# Band gap, density and mean nearest-neighbour distance of crystals that contain oxygen

The band gap, density and mean nearest-neighbour distance given here for 11 crystals that contain oxygen were obtained by calculation, using optB86b-vdW as implemented in VASP. The mean atomic mass depends only on the formula and is listed for reference, not as a calculated result.

```
crystal,band gap (eV),density (g/cm³),mean atomic mass (u),mean nearest-neighbour distance (Å)
Cd2Bi2BrClO4 (Pm),2.757,6.926,82,2.286
Ba2ZrSnO6 (Fm-3m),4.013,6.641,58,2.255
SrNb2PbO6 (P4/mmm),0.000,7.214,58,2.185
ZnCd2O3 (P-6m2),0.000,6.474,56,2.184
PbZrO3 (P4mm),2.238,7.870,69,2.149
NaWO3 (cubic perovskite),0.000,7.133,51,2.112
GeO (P4/nmm),0.991,5.174,44,2.089
TiO2 (P4_2/mnm),1.785,4.204,27,1.956
CoPtO2 (R-3m),0.000,11.503,72,1.927
Li2InRhO4 (P-3m1),0.380,4.831,37,1.865
SiO2 (Fddd),5.613,2.399,20,1.618
```

The mean nearest-neighbour distance ranges from 1.618 Å for SiO2 to 2.286 Å for Cd2Bi2BrClO4. The mean atomic mass and the mean nearest-neighbour distance tend to go together in this table: a higher mean atomic mass usually comes with a larger mean nearest-neighbour distance. Not every pair follows the trend. CoPtO2, whose mean atomic mass is higher than that of ZnCd2O3 (72 u versus 56 u), has a mean nearest-neighbour distance of 1.927 Å, which is smaller than the 2.184 Å found for ZnCd2O3.